# Calculated Poisson's ratio and maximum zone-centre phonon frequency without LO shift of crystals of space group Cm that contain sulfur

Below are the Poisson's ratio and maximum zone-centre phonon frequency without LO shift of 10 crystals of space group Cm that contain sulfur. They were calculated with MACE-MPA-0. The program was MACE 0.3.16. The column for mean atomic mass needs no calculation. It is taken from the chemical formula.

| crystal | Poisson's ratio | mean atomic mass (u) | max. phonon at Γ, no LO shift (cm⁻¹) |
|---|---|---|---|
| Li4SiGeS6 | 0.29 | 26.74 | 544 |
| MnZnCd2S4 | 0.35 | 59.17 | 300 |
| Zn2CdTe2S | 0.31 | 88.40 | 260 |
| AlGaS3 | 0.31 | 38.58 | 439 |
| Zr2Ti2SeS7 | 0.26 | 48.46 | 332 |
| Zn2CdHgS4 | 0.34 | 71.50 | 302 |
| MgZrS3 | 0.11 | 42.34 | 397 |
| AlGaIn2S6 | 0.31 | 51.87 | 357 |
| Zr2V2SeS7 | 0.27 | 48.98 | 347 |
| MgSnS3 | 0.31 | 47.84 | 355 |

The maximum zone-centre phonon frequency without LO shift ranges from 260 cm⁻¹ for Zn2CdTe2S to 544 cm⁻¹ for Li4SiGeS6. Crystals with a higher maximum zone-centre phonon frequency without LO shift mostly have a lower mean atomic mass. AlGaIn2S6 and Zr2Ti2SeS7 go against this tendency. The maximum zone-centre phonon frequency without LO shift of AlGaIn2S6 is higher, at 357 cm⁻¹ against 332 cm⁻¹. Yet its mean atomic mass is higher, at 51.87 u against 48.46 u. The mean maximum zone-centre phonon frequency without LO shift is 287 cm⁻¹ for the 3 crystals that contain cadmium. It is 396 cm⁻¹ for all other crystals.